Transverse speed of sound and elastic constant C44 of crystals that contain zirconium, a worked exercise

Consider the following 16 crystals that contain zirconium. Their transverse speed of sound and elastic constant C44 were calculated using the unnamed plane-wave code at the r2SCAN level, and the results are given in the table.

| crystal | transverse speed of sound (km/s) | C44 (GPa) |
|---|---|---|
| ZrVN (P4/nmm) | 4.6 | 136.5 |
| Zr2HfC2N (P3m1) | 4.6 | 188.3 |
| ZrNb2MoN4 (P-6m2) | 4.5 | 139.0 |
| Zr2HfCN2 (P-3m1) | 4.4 | 185.4 |
| Zr2TiTaN4 (P4/mmm) | 4.4 | 133.6 |
| ZrAl6W (P4/mmm) | 4.2 | 110.2 |
| ZrHf2C2N (P-3m1) | 4.2 | 192.4 |
| Sr3Zr2RuO9 (P-3m1) | 3.7 | 99.5 |
| ZrO2 (P4_2/nmc) | 3.4 | 27.5 |
| Zr2RuC (P6_3/mmc) | 3.2 | 59.8 |
| Zr2TlC (P6_3/mmc) | 3.0 | 66.7 |
| BaLaZr2O6 (Fm-3m) | 3.0 | 33.8 |
| Zr5Sn3 (P6_3/mcm) | 2.8 | 56.4 |
| ZrHfS4 (I-4m2) | 2.7 | 26.0 |
| ZrTaGe2 (R-3m) | 2.7 | 106.6 |
| ZrTeO (P2_13) | 2.5 | 53.0 |

Of all the crystals listed, ZrHf2C2N has the highest elastic constant C44 (192.4 GPa) and ZrHfS4 the lowest (26.0 GPa). As a general tendency, where the transverse speed of sound is higher, the elastic constant C44 is higher too. This does not hold for every pair. Although the transverse speed of sound of ZrO2 (3.4 km/s) is higher than that of ZrTaGe2 (2.7 km/s), the elastic constant C44 of ZrO2 is lower: 27.5 GPa against 106.6 GPa. If we group together the 6 crystals that contain nitrogen, their elastic constants C44 average 162.5 GPa. The other crystals average 64.0 GPa.